## Crystals of two elements: mean nearest-neighbour distance and c-axis thermal expansion coefficient at 300 K

The table below lists the mean nearest-neighbour distance and c-axis thermal expansion coefficient at 300 K of 7 crystals of two elements, all calculated with PBE in VASP 6.6.1.

```
crystal  structure  mean nearest-neighbour distance (Å)  c-axis thermal expansion coefficient at 300 K (×10⁻⁶/K)
BN        wurtzite                                1.567                                                      1.8
VB2         P6/mmm                                1.920                                                     10.3
HfB2        P6/mmm                                2.049                                                      6.5
PdO       P4_2/mmc                                2.052                                                      7.6
ZrB2        P6/mmm                                2.070                                                      6.2
BAs       wurtzite                                2.080                                                      4.5
PdS       P4_2/mmc                                2.344                                                      7.3
```

VB2 comes out with the largest c-axis thermal expansion coefficient at 300 K in the table, 10.3 ×10⁻⁶/K, whilst BN has the smallest c-axis thermal expansion coefficient at 300 K, 1.8 ×10⁻⁶/K. In this table there is no clear relationship between the mean nearest-neighbour distance and the c-axis thermal expansion coefficient at 300 K.